Here are band gap, ionisation energy, mean nearest-neighbour distance and electron affinity for 8 films that contain silicon. All values come from r2SCAN calculations run in VASP.

```
crystal	crystal structure	film	band gap (eV)	ionisation energy (eV)	mean nearest-neighbour distance (Å)	electron affinity (eV)
SiO2(110)	C222_1	13.2 Å	2.347	6.58	1.5810	4.228
SiN2(001)	Pa-3	4.4 Å	3.539	5.97	1.5921	2.429
SnSiO4(100)	Pmn2_1	4.4 Å	0.278	7.02	1.7294	6.738
LiSi2N3(110)	Cmc2_1	9.2 Å	4.166	5.66	1.7357	1.495
SiGeO4(100)	Cmmm	12.1 Å	3.617	8.44	1.7662	4.827
MgSiO3(11-20)	R3c	4.8 Å	4.051	6.55	1.7703	2.498
CaLi2SiO4(100)	I-42m	5.0 Å	4.037	6.86	1.7717	2.823
HfSiC2(11-20)	P3m1	5.0 Å	0.638	3.71	1.9066	3.073
```

The band gap runs from 0.278 eV for SnSiO4(100) up to 4.166 eV for LiSi2N3(110). On the whole, crystals with a larger band gap have a smaller electron affinity, though not every pair follows this. Not every pair follows it. For SiGeO4(100) the band gap is 3.617 eV and for HfSiC2(11-20) it is 0.638 eV, but the electron affinity of SiGeO4(100) (4.827 eV) is larger than that of HfSiC2(11-20) (3.073 eV).